## Effective hole mass, volume per atom, effective electron mass and density of crystals with the zinc-blende structure, a worked exercise

The effective hole mass, volume per atom, effective electron mass and density of 8 crystals with the zinc-blende structure appear in the table that follows. They come from calculations with revTPSS, carried out in VASP 6.6.1.

```
crystal	hole mass (mₑ)	volume per atom (Å³)	electron mass (mₑ)	density (g/cm³)
SiC	0.488	10.34	0.28	3.2
AlN	0.636	10.53	0.36	3.2
GaP	0.215	20.30	0.30	4.1
CuCl	0.825	19.25	0.22	4.3
CdS	0.309	25.75	0.13	4.7
CuBr	0.503	22.78	0.15	5.2
CdTe	0.177	35.20	0.07	5.7
CuI	0.435	26.90	0.16	5.9
```

No crystal in the table exceeds the volume per atom of CdTe, which is 35.20 Å³, and none falls below that of SiC, which is 10.34 Å³. Crystals with a larger volume per atom tend, on the whole, to have a higher density as well. Compare GaP with CuCl: GaP has the larger volume per atom, 20.30 Å³ as against 19.25 Å³, and yet its density (4.1 g/cm³) is lower than that of CuCl (4.3 g/cm³). Dividing the mean atomic mass, in u, by the volume per atom, in Å³, and multiplying by 1.6605 gives the density in g/cm³.